# Computed longitudinal speed of sound, mean nearest-neighbour distance and Debye temperature for a set of crystals of space group I-4

For 14 crystals of space group I-4, the table gives the longitudinal speed of sound, mean nearest-neighbour distance and Debye temperature as calculated with PET-OMat-S. The calculations were run in UPET.

| crystal | longitudinal speed of sound (km/s) | mean nearest-neighbour distance (Å) | elastic Debye temperature (K) |
|---|---|---|---|
| TiSi4GeN8 | 9.781 | 1.77 | 818 |
| Si9C | 8.800 | 2.14 | 664 |
| MgCdSi2P4 | 6.264 | 2.34 | 409 |
| Zn2SiSnP4 | 5.859 | 2.34 | 411 |
| Be2SiGeAs4 | 5.690 | 2.30 | 421 |
| Al2CuAgS4 | 5.426 | 2.32 | 329 |
| ZnCu2SiSe4 | 4.462 | 2.38 | 285 |
| MgCdGe2As4 | 4.263 | 2.52 | 264 |
| AlGa4Sb5 | 4.145 | 2.69 | 259 |
| VGaCu2Se4 | 4.096 | 2.44 | 228 |
| InAg2BSe4 | 3.690 | 2.31 | 203 |
| Li2AlGaTe4 | 3.302 | 2.68 | 193 |
| Mg4HgTe5 | 3.249 | 2.83 | 156 |
| Ga2HgSe4 | 3.124 | 2.50 | 197 |

- At 2.83 Å, the mean nearest-neighbour distance of Mg4HgTe5 is the largest in this set, while TiSi4GeN8 has the smallest mean nearest-neighbour distance, 1.77 Å.
- As a general tendency, the mean nearest-neighbour distance and the Debye temperature move in opposite directions: crystals whose mean nearest-neighbour distance is larger usually have a lower Debye temperature.
- This does not hold for ZnCu2SiSe4 and InAg2BSe4. Although ZnCu2SiSe4 has the larger mean nearest-neighbour distance of the two (2.38 Å against 2.31 Å), its Debye temperature is higher, at 285 K against 203 K.

Not every crystal considered here is necessarily one that can be made, and calculations like these do not settle the question. Some exist only on paper.